For this sheet I ran r2SCAN calculations in the unnamed code on 14 films with (100) faces. The table gives the resulting work function and density of states near the Fermi level. I did not relax the structures again, as this had been done beforehand with LDA.

| crystal | crystal structure | film | work function (eV) | DOS within 0.2 eV of the Fermi level (states/eV per atom) |
|---|---|---|---|---|
| Hf4CN2(100) | I4/mmm | 6.7 Å | 2.8 | 0.438 |
| ZrHfC(100) | Pmn2_1 | 6.6 Å | 3.1 | 0.654 |
| SrLaCuO4(100) | I4mm | 7.6 Å | 3.7 | 0.250 |
| Ti5WC6(100) | C2/m | 19.2 Å | 4.0 | 0.235 |
| HfAl3(100) | I4/mmm | 7.9 Å | 4.4 | 0.463 |
| TaNbN2(100) | Imm2 | 7.3 Å | 4.4 | 0.446 |
| CoGe(100) | C2/m | 11.3 Å | 4.5 | 0.602 |
| NiGe(100) | Pnma | 7.9 Å | 4.8 | 0.531 |
| TiCoNiSi6(100) | I4mm | 7.2 Å | 4.8 | 0.348 |
| Cu3Pt(100) | P2/m | 12.6 Å | 4.9 | 0.397 |
| Ir5Ru(100) | C2/m | 4.4 Å | 5.4 | 1.274 |
| Co3Pd2PtO6(100) | C2/m | 19.0 Å | 5.4 | 0.283 |
| Mn2SeO3(100) | – | 9 Å, Se at the surface | 5.5 | 0.296 |
| Mn2SO3(100) | – | 9 Å, S at the surface | 6.1 | 0.132 |

No clear tendency links the work function to the density of states near the Fermi level among these crystals. Among these crystals, the work function of Mn2SO3(100) is largest, at 6.1 eV, while that of Hf4CN2(100) is smallest, at 2.8 eV.